Table of crystals that contain indium with maximum zone-centre phonon frequency without LO shift, mean nearest-neighbour distance and minimum optical phonon frequency

What follows is a table of 8 crystals that contain indium. The maximum zone-centre phonon frequency without LO shift, mean nearest-neighbour distance and minimum optical phonon frequency in it were calculated at the LDA level with SIESTA.

```
crystal	max. phonon at Γ, no LO shift (cm⁻¹)	mean nearest-neighbour distance (Å)	min. optical phonon at Γ (cm⁻¹)
InAg3 (Cu3Au type)	176	2.906	105.72
InSbTe2S (R3m)	213	2.856	56.65
InSe (R3m)	234	2.643	40.06
In2S3 (R-3m)	291	2.570	-67.89
InSbS3 (R3m)	292	2.635	58.90
In2AsP (R3m)	311	2.560	46.53
InP2BrO4 (P4/mmm)	594	2.126	-381.89
In2CdO4 (spinel)	603	2.178	80.03
```

Looking down the columns, crystals with a higher maximum zone-centre phonon frequency without LO shift usually show a smaller mean nearest-neighbour distance. InSbS3 and In2S3 go against the trend. The maximum zone-centre phonon frequency without LO shift is higher for InSbS3 (292 cm⁻¹ versus 291 cm⁻¹), but the mean nearest-neighbour distance of InSbS3 (2.635 Å) is larger than that of In2S3 (2.570 Å).

Keep in mind that a negative value among these phonon frequencies marks an imaginary frequency. When one shows up, the structure is not stable in this form.